For 8 point defects in crystals that contain indium I computed maximum gap near the Fermi level, distance to the site's neighbours and change in volume per atom at the PBE level in the unnamed code. The table gives the values.

| crystal | crystal structure | defect | max. gap near the Fermi level (eV) | mean distance to neighbours (Å) | change in volume (%) |
|---|---|---|---|---|---|
| ScAl2InO6 | R3 | Hf-doped, cell of 40 atoms | 3.0 | 2.13 | 0.87 |
| Y2Al2GaInN6 | P1 | 25% Ti | 2.0 | 1.96 | -2.25 |
| Al7InAs2P6 | C2 | Ge-doped, cell of 32 atoms | 1.1 | 2.48 | 0.59 |
| Sc4AlInN6 | C2/m | Zr-doped, cell of 24 atoms | 0.8 | 2.23 | 0.58 |
| Sc3InN4 | C2/m | Sn-doped, cell of 48 atoms | 0.8 | 2.26 | -0.28 |
| Ga3InS6 | R3 | Zn-doped, cell of 40 atoms | 0.3 | 2.57 | -1.14 |
| GaInN2 | R-3m | Pb-doped, cell of 28 atoms | 0.3 | 2.41 | 2.49 |
| Ga2In3P5 | R3m | Pb-doped, cell of 30 atoms | 0.3 | 2.68 | 1.87 |

Of all the crystals, Pb-doped Ga2In3P5 has the largest distance to the site's neighbours, at 2.68 Å, and Y2Al2GaInN6 with 25% Ti has the smallest, at 1.96 Å. As a rule, the maximum gap near the Fermi level is smaller where the distance to the site's neighbours is larger, though not in every case. This does not hold for Ge-doped Al7InAs2P6 and Zr-doped Sc4AlInN6. Although Ge-doped Al7InAs2P6 has the larger distance to the site's neighbours (2.48 Å against 2.23 Å), its maximum gap near the Fermi level of 1.1 eV is larger than that of Zr-doped Sc4AlInN6, 0.8 eV.